Calculated minimum optical phonon frequency, transverse speed of sound and maximum zone-centre phonon frequency without LO shift for crystals of four elements

The table lists minimum optical phonon frequency, transverse speed of sound and maximum zone-centre phonon frequency without LO shift for 12 crystals of four elements. All values were calculated at the HISS level with the unnamed plane-wave code.

\begin{tabular}{lrrrr}
\hline
crystal & structure & min. optical phonon at Γ (cm⁻¹) & transverse speed of sound (km/s) & max. phonon at Γ, no LO shift (cm⁻¹) \\
\hline
Ti2SiGeO8 & I-4m2 & 116.76 & 4.4 & 1021.9 \\
Zn2SiSnO6 & R3 & 109.50 & 4.3 & 820.7 \\
SiGeSn2O8 & I-4m2 & 108.40 & 3.9 & 997.5 \\
TiMnIrGe & F-43m & 209.33 & 3.6 & 302.8 \\
ZrMnIrGe & F-43m & 173.48 & 3.2 & 264.8 \\
Al2Cu2SeS3 & C2 & 78.26 & 3.1 & 450.5 \\
HfMnIrGe & F-43m & 176.65 & 3.0 & 258.0 \\
Sr2NiCuP2 & P-6m2 & 95.67 & 3.0 & 288.0 \\
Sr2NiCuAs2 & P-6m2 & 77.19 & 2.6 & 223.7 \\
Sr2NiCuSb2 & P-6m2 & 62.24 & 2.2 & 205.6 \\
NiCuPd4Sn2 & Pmmm & 80.26 & 2.2 & 219.8 \\
Mg2AlAgSe4 & I-42m & 52.60 & 2.2 & 367.9 \\
\hline
\end{tabular}

Crystals with a higher maximum zone-centre phonon frequency without LO shift tend to have a higher transverse speed of sound. The tendency does not hold for Mg2AlAgSe4 compared with HfMnIrGe. Although Mg2AlAgSe4 has the higher maximum zone-centre phonon frequency without LO shift (367.9 cm⁻¹, against 258.0 cm⁻¹ for HfMnIrGe), its transverse speed of sound of 2.2 km/s is lower than the 3.0 km/s of HfMnIrGe. The 3 crystals that contain silicon have a mean transverse speed of sound of 4.2 km/s. For the others, the mean is 2.8 km/s. Transverse speed of sound decreases at every step down the group in the series Sr2NiCuP2 3.0 km/s, Sr2NiCuAs2 2.6 km/s, Sr2NiCuSb2 2.2 km/s.